Using VASP 6.6.1 with PBEsol, the density of states near the Fermi level, mean nearest-neighbour distance and surface energy were calculated for 19 films with (100) faces, and the results are collected in the table below.

| crystal | crystal structure | film | DOS within 0.2 eV of the Fermi level (states/eV per atom) | mean nearest-neighbour distance (Å) | surface energy (J/m²) |
|---|---|---|---|---|---|
| TiW4(100) | C2/m | 12.8 Å | 0.7 | 2.62 | 3.7 |
| WMo5(100) | C2/m | 7.7 Å | 1.0 | 2.57 | 3.4 |
| ZrHf3Ti2N6(100) | C2/m | 9.4 Å | 0.4 | 2.12 | 3.0 |
| FeMoSi2(100) | P2_1 | 9.3 Å | 0.8 | 2.35 | 3.0 |
| RhRu5(100) | C2/m | 19.6 Å | 1.2 | 2.61 | 3.0 |
| TaWN2(100) | Imm2 | 4.3 Å | 0.9 | 2.09 | 2.9 |
| TaWSi4(100) | Cmmm | 9.1 Å | 0.5 | 2.58 | 2.5 |
| Al4Ni3Pt(100) | Cmmm | 14.6 Å | 0.4 | 2.47 | 2.3 |
| CoNiSi2(100) | Pmn2_1 | 6.3 Å | 0.5 | 2.21 | 2.3 |
| WMoN2(100) | Imm2 | 4.3 Å | 0.7 | 2.08 | 2.3 |
| Ti7C2N5(100) | C2/m | 9.4 Å | 0.3 | 2.02 | 2.2 |
| IrRuO4(100) | P-42_1m | 6.7 Å | 0.8 | 1.92 | 2.0 |
| Co2Sb(100) | P4/nmm | 5.6 Å | 1.3 | 2.43 | 1.5 |
| BaFe2AsP(100) | I4mm | 3.8 Å | 0.8 | 2.42 | 1.4 |
| Cr2SbAs(100) | Pmn2_1 | 7.3 Å | 0.7 | 2.49 | 1.3 |
| Cu3Se2(100) | P-42_1m | 9.4 Å | 0.7 | 2.34 | 1.1 |
| CaIn(100) | I4/mmm | 3.6 Å | 1.1 | 3.05 | 1.0 |
| HfVO4(100) | Cmmm | 13.1 Å | 0.2 | 1.89 | 0.6 |
| CuSe2(100) | Pnnm | 7.4 Å | 0.6 | 2.37 | 0.6 |

FeMoSi2(100) and Cu3Se2(100) are almost equal in mean nearest-neighbour distance, at 2.35 Å and 2.34 Å, yet they differ clearly in surface energy, which is 3.0 J/m² for FeMoSi2(100) and 1.1 J/m² for Cu3Se2(100). No clear tendency links the mean nearest-neighbour distance to the surface energy in these results. Taking only the 5 crystals that contain tungsten, the mean surface energy comes out as 3.0 J/m², compared with 1.8 J/m² for the remaining ones.